**Volume per atom and transverse speed of sound of crystals of space group Cm**

Below you'll find 16 crystals of space group Cm with their volume per atom and transverse speed of sound. These are calculated values. The method was PET-OMat-S, run in UPET.

| crystal | volume per atom (Å³) | transverse speed of sound (km/s) |
|---|---|---|
| AlGa5Bi6 | 33.89 | 1.7 |
| Ga6SbAs5 | 24.83 | 2.6 |
| AlGa2In3Te6 | 28.74 | 1.7 |
| TaNb3VN5 | 10.62 | 4.9 |
| LiCrSeS | 17.18 | 2.7 |
| GeSnAsP | 22.00 | 2.2 |
| W3Si5Ge | 13.95 | 3.9 |
| Zn3Al3AsP2S3 | 20.98 | 3.4 |
| Al3GaIn2N6 | 12.45 | 4.2 |
| Al2GaIn2Sb5 | 32.53 | 2.2 |
| Ni2PdPt2 | 13.76 | 2.1 |
| CoPt3Si4 | 14.40 | 2.6 |
| ZrHfTi3MoN6 | 10.54 | 4.1 |
| ScGa3In2N6 | 13.63 | 3.4 |
| Si7Ge5 | 21.67 | 3.9 |
| Ti3CrCN3 | 9.52 | 5.4 |

Averaged over the 5 crystals that contain nitrogen, the transverse speed of sound is 4.4 km/s. For the rest it is 2.6 km/s. Crystals with a higher transverse speed of sound mostly have a smaller volume per atom. It is a tendency, not a strict rule. Si7Ge5 is one case that doesn't fit. Its transverse speed of sound of 3.9 km/s is higher than the 2.1 km/s of Ni2PdPt2. Its volume per atom of 21.67 Å³ is larger than the 13.76 Å³ of Ni2PdPt2.